Density of states near the Fermi level and density of crystals that contain germanium, calculated

This memo covers 12 crystals that contain germanium. For each, density of states near the Fermi level and density were calculated with PBEsol, using VASP. Some of these crystals exist only on paper. Calculations like these do not show which ones can be made.

| crystal | DOS within 0.2 eV of the Fermi level (states/eV per atom) | density (g/cm³) |
|---|---|---|
| Ti2GeO (Cmmm) | 0.360 | 5.5 |
| TaVSi2Ge2 (C2) | 0.480 | 8.4 |
| Ge9Pb (Cm) | 0.073 | 5.8 |
| GeSn6C (Pm) | 0.249 | 6.0 |
| Ge4TeSe2S (Pmm2) | 0.018 | 5.6 |
| NiGe2 (CdI2 type) | 0.356 | 7.7 |
| Si2GeSnC2 (Imm2) | 0.245 | 5.1 |
| FeGe (P6/mmm) | 0.779 | 7.7 |
| Fe3MoGe4 (R3) | 0.974 | 8.7 |
| CoGe (P6_3/mmc) | 0.929 | 6.9 |
| HfPt4Ge (P-6m2) | 0.505 | 17.8 |
| ZnSi2GeN4 (I-4) | 0.083 | 4.6 |

The density ranges from 4.6 g/cm³ for ZnSi2GeN4 to 17.8 g/cm³ for HfPt4Ge. Crystals with a higher density mostly have a higher density of states near the Fermi level as well. Compare TaVSi2Ge2 and CoGe. Density: 8.4 g/cm³ and 6.9 g/cm³. Density of states near the Fermi level: 0.480 states/eV per atom and 0.929 states/eV per atom. So TaVSi2Ge2 has the higher density but the lower density of states near the Fermi level.